# Computed values: band gaps of crystals that contain scandium

VASP 6.6.1 was used with HSEsol to calculate the band gaps of 10 crystals that contain scandium. The table gives the results. The structures used here come from an earlier relaxation with PBEsol. Unlike the other columns, the mean atomic mass is fixed by the formula. It was not calculated.

| crystal | structure | band gap (eV) | mean atomic mass (u) |
|---|---|---|---|
| La3ScO6 | P3m1 | 4.97 | 55.77 |
| Y2Sc3N5 | C2/m | 0.88 | 38.27 |
| ScTlS2 | R-3m | 1.20 | 78.36 |
| Y2ScAlO6 | P-6m2 | 4.83 | 34.57 |
| LaYSc2O6 | R3 | 5.77 | 41.37 |
| ScAlN2 | Pm | 1.80 | 24.99 |
| ScTlSeS | P2/m | 0.77 | 90.09 |
| ScAlB2N4 | Pm | 3.32 | 18.70 |
| Sc2SeO2 | I4/mmm | 1.91 | 40.18 |
| La3YSc4O12 | Pm | 5.91 | 43.87 |

Here the mean atomic mass does not follow the band gap in any clear pattern. For La3YSc4O12, the band gap is 5.91 eV. No other crystal here reaches that. At the other end stands ScTlSeS, with 0.77 eV. The mean band gap is 5.55 eV for the 3 crystals that contain lanthanum. It is 2.10 eV for the remaining ones.